Films with (010) faces that contain oxygen: calculated minimum direct gap, ionisation energy and electron affinity

Using SIESTA with WC, we obtained the minimum direct gap, ionisation energy and electron affinity of 10 films with (010) faces that contain oxygen, listed below. All structures had been relaxed with PBEsol before these calculations.

| crystal | crystal structure | film | minimum direct gap (eV) | ionisation energy (eV) | electron affinity (eV) |
|---|---|---|---|---|---|
| LaLuY2O6(010) | – | 8 Å, Lu at the surface | 3.2 | 4.457 | 1.54 |
| LaYO3(010) | P2_1/m | 3.8 Å | 4.1 | 4.464 | 0.74 |
| Ti2N2O(010) | Cmc2_1 | 6.0 Å | 2.3 | 4.607 | 2.35 |
| LaY2ScO6(010) | – | 8 Å, Sc at the surface | 3.2 | 4.744 | 1.70 |
| Ba2LaNbO6(010) | C2/m | 9.1 Å | 2.3 | 4.826 | 2.52 |
| La2ScInO6(010) | P2_1/c | 8.8 Å | 2.9 | 5.631 | 2.78 |
| Li4SiGeO6(010) | Cm | 4.7 Å | 4.2 | 5.846 | 1.71 |
| AlHO2(010) | Pnma | 5.7 Å | 4.5 | 7.276 | 2.81 |
| ZrTiO4(010) | P2_1/m | 3.6 Å | 3.7 | 7.589 | 4.09 |
| TiGeO4(010) | Cmmm | 12.9 Å | 1.3 | 7.723 | 6.43 |

The ionisation energy ranges from 4.457 eV for LaLuY2O6(010) to 7.723 eV for TiGeO4(010). As a general tendency, the electron affinity is larger in crystals whose ionisation energy is higher. The trend does not hold for Li4SiGeO6(010) and Ba2LaNbO6(010). Although Li4SiGeO6(010) has the higher ionisation energy (5.846 eV versus 4.826 eV), its electron affinity of 1.71 eV is smaller than the 2.52 eV of Ba2LaNbO6(010). On average, the ionisation energy is 4.824 eV for the 5 crystals that contain lanthanum and 6.608 eV for the others.